# Crystals of four elements: density and mean nearest-neighbour distance

We calculate the density and mean nearest-neighbour distance of 9 crystals of four elements. We use PBE and run the calculations in GPAW. The table below shows the results. No calculation gives the mean atomic mass. We take it from the formula.

```
crystal            density (g/cm³)  mean atomic mass (u)  mean nearest-neighbour distance (Å)
Al3In3P2N4 (P3m1)            4.606                  45.3                               2.1310
Sc2GaInS6 (Cm)               3.461                  46.7                               2.4169
Zn5CdTeS5 (P3m1)             4.497                  60.6                               2.4057
Al2GaSb2As (Imm2)            4.395                  73.7                               2.5607
Al2Ga2BiAs3 (Pm)             5.000                  78.4                               2.5247
Li6WSiTe8 (P-42m)            3.615                  79.6                               2.6334
PbSbBrO2 (I4mm)              7.153                  88.2                               2.4655
Cd8Te6SeS (Pmm2)             5.478                 111.0                               2.7428
Zn3AlPt3Sn (Amm2)           12.071                 115.9                               2.6212
```

The mean nearest-neighbour distance ranges from 2.1310 Å for Al3In3P2N4 to 2.7428 Å for Cd8Te6SeS. The table shows a trend. The mean nearest-neighbour distance is usually larger in crystals whose mean atomic mass is higher. An exception is PbSbBrO2 against Al2GaSb2As. Its mean atomic mass is higher (88.2 u against 73.7 u), yet its mean nearest-neighbour distance is smaller (2.4655 Å against 2.5607 Å).